PBE calculations performed in CP2K provide the density and volume per atom of the 9 crystals that contain niobium collected here.

```
crystal      structure  density (g/cm³)  volume per atom (Å³)
ZrNbSi2         Pmc2_1              6.0                16.611
ZrNbB4            Immm              6.5                 9.739
Zr2NbSiO8        P-4m2              5.4                11.000
TaNb2P3           Fdd2              8.0                15.968
Nb3Al3Ru2         Pmm2              7.3                15.915
TiTaNbSi3         I4mm              6.6                16.896
NbC        zinc blende              6.2                14.137
NbSbO5              Cc              5.6                12.503
TaNbS5            Amm2              4.2                24.719
```

TaNb2P3 and TaNbS5 mark the two ends of the density range, at 8.0 g/cm³ and 4.2 g/cm³ respectively. No clear relation between volume per atom and density is apparent in this table. Dividing the mean atomic mass (in u) by the volume per atom (in Å³) and multiplying by 1.6605 yields the density in g/cm³.